**Effective hole mass and band gap for crystals of four elements**

Calculations with PBE+D3(BJ) in CP2K 2026.2 supplied the effective hole mass and band gap shown here for 8 crystals of four elements. All crystal structures had been relaxed with LDA before these calculations. Values of mean atomic mass follow from the formula alone.

```
crystal,hole mass (mₑ),band gap (eV),mean atomic mass (u)
AlIn3As3P (R3m),0.1,0.429,78
Al4Cd2Se7S (R3m),0.6,1.633,66
Al3GaSbAs3 (Cm),0.2,0.923,62
NaAg2SbS4 (I-42m),0.7,0.615,61
Zn4SiGe3N8 (P1),0.7,2.526,39
Na2CdSe2O6 (R-3m),4.4,4.001,37
Zn2SiGeN4 (Pc),1.0,2.930,36
Zn4Si3GeN8 (P1),1.6,3.319,33
```

Values of band gap range from 0.429 eV for AlIn3As3P up to 4.001 eV for Na2CdSe2O6. Sorting by effective hole mass shows a tendency: the larger the effective hole mass, the larger the band gap, with some departures. NaAg2SbS4 and Al4Cd2Se7S run against this tendency: NaAg2SbS4 has the larger effective hole mass of the two (0.7 mₑ against 0.6 mₑ), yet its band gap is smaller (0.615 eV against 1.633 eV). Mean band gap: 0.995 eV for the 3 crystals that contain aluminium, 2.678 eV for the others.

Some of these crystals exist only on paper. Calculations of this kind cannot show whether all of them can be made.